Change in volume per atom and substitution energy of point defects in crystals that contain silicon

This table summarizes calculated values of change in volume per atom and substitution energy for 8 point defects in crystals that contain silicon. Each value comes from PBEsol, as implemented in VASP.

\begin{tabular}{lrrrr}
\hline
crystal & crystal structure & defect & change in volume (\%) & substitution energy (eV) \\
\hline
SrSi2 & P4\_332 & Bi-doped, cell of 24 atoms & 4.366 & 0.8 \\
Co2NiSi6 & P-3m1 & Al-doped, cell of 36 atoms & 2.575 & 3.1 \\
Si9Ge & R3m & Bi-doped, cell of 40 atoms & 1.403 & 1.6 \\
SiC & rock salt & N-doped, cell of 54 atoms & 0.024 & -2.0 \\
Si5Ge3 & P3m1 & P-doped, cell of 32 atoms & -0.779 & 0.3 \\
NbSi2 & I4/mmm & Mo-doped, cell of 27 atoms & -0.930 & -0.2 \\
NaCaSiHO4 & P2\_1 & Li-doped, cell of 32 atoms & -1.461 & -0.3 \\
SiSnC & P3m1 & Al-doped, cell of 24 atoms & -2.625 & -1.3 \\
\hline
\end{tabular}

Crystals with a higher substitution energy tend to have a larger change in volume per atom as well. An example of an exception is provided by Mo-doped NbSi2 and N-doped SiC. The substitution energy is higher for Mo-doped NbSi2 (-0.2 eV) than for N-doped SiC (-2.0 eV), but the change in volume per atom is smaller for Mo-doped NbSi2, at -0.930 % against 0.024 %. Of all entries, Bi-doped SrSi2 shows the largest change in volume per atom and Al-doped SiSnC the smallest.